## Calculated electron affinity, mean nearest-neighbour distance, surface energy and ionisation energy of films that contain niobium

For each of 7 films that contain niobium, the table gives electron affinity, mean nearest-neighbour distance, surface energy and ionisation energy. Values are results of r2SCAN+rVV10 calculations carried out with the unnamed code.

```
crystal        crystal structure    film  electron affinity (eV)  mean nearest-neighbour distance (Å)  surface energy (J/m²)  ionisation energy (eV)
NbVO5(010)                    Cm   9.2 Å                    4.95                               1.7358                   0.84                     7.0
NbAlO4(010)                 Pbcn   5.6 Å                    3.43                               1.7932                   1.06                     7.8
Nb2O5(010)                  Pmmn  19.3 Å                    4.48                               1.8579                   0.95                     6.1
NbNiO4(010)                 P2/c  10.9 Å                    7.90                               1.8761                   1.47                     8.0
LiNbO3(0001)                 R-3   4.7 Å                    2.37                               1.8939                   0.47                     6.9
Ba2YNbO6(110)              Fm-3m   6.0 Å                    2.56                               2.1086                   1.52                     5.2
MgNb2S4(001)                Pnnm   6.7 Å                    4.08                               2.4117                   1.74                     4.2
```

In this table the ionisation energy is highest for NbNiO4(010) and lowest for MgNb2S4(001), with values of 8.0 eV and 4.2 eV. In general, the ionisation energy is lower where the mean nearest-neighbour distance is larger. The relation is a tendency, not a rule. The tendency does not hold for NbNiO4(010) compared with NbVO5(010). With a larger mean nearest-neighbour distance (1.8761 Å, against 1.7358 Å for NbVO5(010)), NbNiO4(010) has a higher ionisation energy, 8.0 eV against 7.0 eV. The mean nearest-neighbour distance of Nb2O5(010) (1.8579 Å) is close to that of NbNiO4(010) (1.8761 Å), while their ionisation energies differ markedly: 6.1 eV against 8.0 eV.